### The density and mean nearest-neighbour distance of crystals that contain aluminium

For 17 crystals that contain aluminium, we calculated the density and mean nearest-neighbour distance with PBE, using SIESTA 5.4.2. The results are collected in the table that follows. The mean atomic mass was not computed in the calculations but derived from the formula.

| crystal | mean atomic mass (u) | density (g/cm³) | mean nearest-neighbour distance (Å) |
|---|---|---|---|
| Al4CuRu (I422) | 45 | 4.849 | 2.572 |
| Al5Sb4P (R3m) | 65 | 3.794 | 2.608 |
| AlNi2Ge (P4/mmm) | 54 | 7.178 | 2.539 |
| ScAl3N4 (P-43m) | 23 | 3.238 | 1.950 |
| Al2SbAs (Pmm2) | 63 | 3.839 | 2.562 |
| AlCuAg2 (Pmm2) | 77 | 8.084 | 2.750 |
| TiAl8Pt3 (C222) | 71 | 6.898 | 2.651 |
| Al3SbP2 (P3m1) | 44 | 3.063 | 2.439 |
| Al3Pt2 (R-3m) | 94 | 9.884 | 2.594 |
| AlIr (CsCl type) | 110 | 13.234 | 2.614 |
| InAlN2 (R-3m) | 42 | 6.484 | 2.167 |
| AlGa2InO6 (Cm) | 38 | 5.348 | 1.881 |
| La2Al3In (Pmm2) | 79 | 5.148 | 2.904 |
| Al2CuRu (P4mm) | 55 | 6.716 | 2.575 |
| Al2CuAg2 (C2/m) | 67 | 7.014 | 2.751 |
| Ti2AlCu (Cmmm) | 47 | 5.032 | 2.731 |
| AlRu2Mo (Heusler) | 81 | 9.388 | 2.653 |

Crystals with a higher density tend to have a higher mean atomic mass as well. One exception is AlNi2Ge. Its density of 7.178 g/cm³ is higher than the 5.148 g/cm³ of La2Al3In, but its mean atomic mass, at 54 u, is lower than that of La2Al3In, at 79 u. Why is La2Al3In less dense than AlNi2Ge despite its heavier atoms? The difference in volume per atom, 25.459 Å³ against 12.551 Å³, accounts for it fully. Of all the crystals in the table, AlIr has the highest density, at 13.234 g/cm³, and Al3SbP2 has the lowest, at 3.063 g/cm³.